Results for crystals of the NiAs type that contain nitrogen: mean nearest-neighbour distance and lattice parameter c

Calculations with PBE in Quantum ESPRESSO gave the mean nearest-neighbour distance and lattice parameter c of 6 crystals of the NiAs type that contain nitrogen. These values are collected in the table.

| crystal | mean nearest-neighbour distance (Å) | c (Å) |
|---|---|---|
| InN | 2.3813 | 5.7123 |
| BN | 1.7594 | 4.0225 |
| AlN | 2.0541 | 4.8891 |
| GaN | 2.1528 | 5.0969 |
| YN | 2.4752 | 5.9969 |
| ScN | 2.2821 | 5.5162 |

The lattice parameter c and the mean nearest-neighbour distance put the crystals in one and the same order. No crystal is out of place.